**Results for crystals that contain vanadium: band gap on the k-point mesh and maximum atomic spin moment**

The band gap on the k-point mesh and maximum atomic spin moment in the following table are calculated values. They were obtained with r2SCAN in VASP 6.6.1 for 8 crystals that contain vanadium. The crystal structures were relaxed beforehand with PBE+U, a different method from the one used for these calculations. Zero stands for any gap under 0.1 eV. Unlike the other columns, the mean atomic mass comes straight from the formula and not from the calculations.

\begin{tabular}{lrrrr}
\hline
crystal & structure & gap on the k-point mesh (eV) & mean atomic mass (u) & max. spin moment of an atom (μB) \\
\hline
RbVI2O8 & P-1 & 2.8 & 43 & 0.00 \\
VFe5O8 & C2/m & 0.0 & 33 & 4.00 \\
Sr5V4O15 & P-3m1 & 1.5 & 37 & 0.00 \\
VFeO3 & R-3 & 0.0 & 31 & 4.01 \\
Ba5V3Cr2O14 & P1 & 0.4 & 49 & 1.87 \\
CaV4Cr3O12 & P-1 & 0.0 & 30 & 3.57 \\
NaV2NiO7 & P2/c & 0.3 & 27 & 0.94 \\
V2AlF9 & Cmcm & 0.8 & 25 & 1.85 \\
\hline
\end{tabular}

The maximum atomic spin moment and the band gap on the k-point mesh tend to move in opposite directions in this table, although not every pair of crystals follows the pattern. One exception is Ba5V3Cr2O14, whose maximum atomic spin moment of 1.87 μB is larger than the 0.94 μB of NaV2NiO7, whilst its band gap on the k-point mesh, 0.4 eV, is larger than 0.3 eV.